## Table of volume per atom and bulk modulus for crystals of three elements

This page lists the volume per atom and bulk modulus of 10 crystals of three elements. I calculated all values with SevenNet-l3i5 in SevenNet 0.13.0.

| crystal | volume per atom (Å³) | bulk modulus (GPa) |
|---|---|---|
| Lu2Zr2O7 (Fd-3m) | 13.0 | 166.06 |
| MnCu7As4 (Amm2) | 14.5 | 96.95 |
| AlB2As3 (P3m1) | 16.4 | 70.02 |
| In3Sb2P (Pmm2) | 33.0 | 42.99 |
| TiNb2N3 (C2/m) | 10.6 | 266.48 |
| B3SbO6 (C2) | 11.8 | 49.44 |
| TaAlO4 (Pnc2) | 10.4 | 200.06 |
| LiTlAg2 (I4/mmm) | 19.1 | 53.11 |
| YCu4Au (F-43m) | 15.1 | 122.48 |
| Ag3Au5Sn8 (C2/m) | 23.8 | 65.43 |

- Bulk modulus ranges from 42.99 GPa for In3Sb2P up to 266.48 GPa for TiNb2N3.
- Where the volume per atom is larger, the bulk modulus is usually lower.
- One case against the trend: for AlB2As3 the volume per atom is 16.4 Å³ and the bulk modulus is 70.02 GPa, for B3SbO6 the volume per atom is 11.8 Å³ and the bulk modulus is 49.44 GPa. The larger volume per atom here comes with the higher bulk modulus.